**Crystals of space group P4mm: calculated effective electron mass and band gap**

Below are calculated values of the effective electron mass and band gap for 14 crystals of space group P4mm. The method is PBEsol, and the program is VASP 6.6.1.

\begin{tabular}{lrr}
\hline
crystal & electron mass (mₑ) & band gap (eV) \\
\hline
TaGaPb2N4 & 0.195 & 0.5 \\
CaTiPb2O6 & 0.387 & 0.6 \\
Na2Mg2SbP & 0.204 & 0.8 \\
Cs2Mg2SbP & 0.345 & 0.9 \\
NaBiO2 & 0.342 & 1.0 \\
Rb2Mg2SbP & 0.167 & 1.1 \\
K2Mg2SbP & 0.198 & 1.1 \\
ZrSnO3 & 0.335 & 1.3 \\
CaSn2PbO6 & 0.255 & 1.3 \\
HfGeO3 & 0.544 & 1.4 \\
BaHfSnPbO6 & 0.422 & 2.5 \\
CaZr3Pb2O9 & 0.458 & 2.5 \\
Li4ZrTiSi2O10 & 1.853 & 3.3 \\
Ba2Sr2Zr3HfO12 & 0.478 & 3.3 \\
\hline
\end{tabular}

The effective electron mass of Li4ZrTiSi2O10 is 1.853 mₑ, the largest in the table. The effective electron mass of Rb2Mg2SbP is 0.167 mₑ, the smallest. The table shows a link between the two properties. A larger effective electron mass mostly comes with a larger band gap. CaTiPb2O6 and Rb2Mg2SbP go against this tendency. The effective electron mass of CaTiPb2O6 is larger, 0.387 mₑ against 0.167 mₑ. Yet its band gap is smaller, 0.6 eV against 1.1 eV.

Band gaps calculated with PBEsol are usually smaller than measured ones.